# Crystals of three elements compared by effective electron mass, basal-plane lattice thermal conductivity at 300 K, shear modulus and elastic constant C33

Here are 7 crystals of three elements with their effective electron mass, basal-plane lattice thermal conductivity at 300 K, shear modulus and elastic constant C33. The values come from PBEsol calculations run in VASP 6.6.1.

| crystal | electron mass (mₑ) | basal-plane lattice thermal conductivity at 300 K (W/(m K)) | shear modulus (GPa) | C33 (GPa) |
|---|---|---|---|---|
| YScN2 (P-4m2) | 0.75 | 47.66 | 35 | 144 |
| InTlSe2 (I4/mcm) | 0.37 | 0.32 | 15 | 79 |
| InAsS4 (I-4) | 0.77 | 1.36 | 11 | 30 |
| MgSiAs2 (I-42d) | 0.34 | 11.83 | 27 | 68 |
| AlGa2P3 (P3m1) | 0.36 | 54.61 | 50 | 171 |
| ScInN2 (P4/nmm) | 0.29 | 14.50 | 122 | 318 |
| LiAlO2 (P4_12_12) | 0.47 | 15.77 | 50 | 173 |

Of all the crystals listed, AlGa2P3 has the highest basal-plane lattice thermal conductivity at 300 K and InTlSe2 the lowest basal-plane lattice thermal conductivity at 300 K: 54.61 W/(m K) and 0.32 W/(m K), respectively. As a rule, a higher shear modulus goes along with a higher basal-plane lattice thermal conductivity at 300 K in this table, though it doesn't hold for every pair. It doesn't hold for ScInN2 and YScN2. With 122 GPa against 35 GPa, ScInN2 has the higher shear modulus of the two, yet its basal-plane lattice thermal conductivity at 300 K (14.50 W/(m K)) is lower than that of YScN2 (47.66 W/(m K)). Split the table by whether the crystals contain indium: the 3 that do average 5.39 W/(m K) in basal-plane lattice thermal conductivity at 300 K, the others 32.47 W/(m K).